The elastic constant C11, transverse speed of sound, shear modulus and longitudinal speed of sound of 13 crystals of space group I4/mmm were calculated with PET-OMat-S, using UPET, and are collected in the table.

| crystal | C11 (GPa) | transverse speed of sound (km/s) | shear modulus (GPa) | longitudinal speed of sound (km/s) |
|---|---|---|---|---|
| Ti2VN3 | 486.8 | 5.2 | 152.1 | 9.11 |
| Sc2GaN3 | 375.2 | 5.1 | 129.9 | 8.47 |
| ThAl8Fe4 | 269.8 | 3.8 | 82.3 | 6.35 |
| Zr2TaP3 | 233.7 | 3.1 | 70.4 | 5.81 |
| V3Cu2 | 235.2 | 2.8 | 57.5 | 5.79 |
| CrCd2O4 | 202.2 | 2.7 | 47.1 | 5.64 |
| FeNi2 | 315.9 | 3.1 | 83.5 | 5.63 |
| Ti2AlAg | 140.8 | 2.5 | 37.0 | 5.23 |
| Zr2Pd | 179.1 | 2.3 | 41.5 | 4.66 |
| AgPdSn | 119.8 | 1.7 | 27.8 | 3.67 |
| BaCrSb2 | 65.3 | 1.8 | 18.6 | 3.21 |
| InCuAu2 | 115.6 | 1.0 | 12.5 | 2.98 |
| LiHf2 | 132.9 | 1.7 | 28.7 | 2.88 |

The data show a tendency for the transverse speed of sound to be higher in crystals whose longitudinal speed of sound is higher. The tendency does not hold for V3Cu2 relative to FeNi2: with 5.79 km/s against 5.63 km/s, V3Cu2 has the higher longitudinal speed of sound, but its transverse speed of sound of 2.8 km/s is lower than that of FeNi2, 3.1 km/s. The longitudinal speed of sound of Ti2VN3, 9.11 km/s, is the highest longitudinal speed of sound in the set. At the other end lies LiHf2, with 2.88 km/s.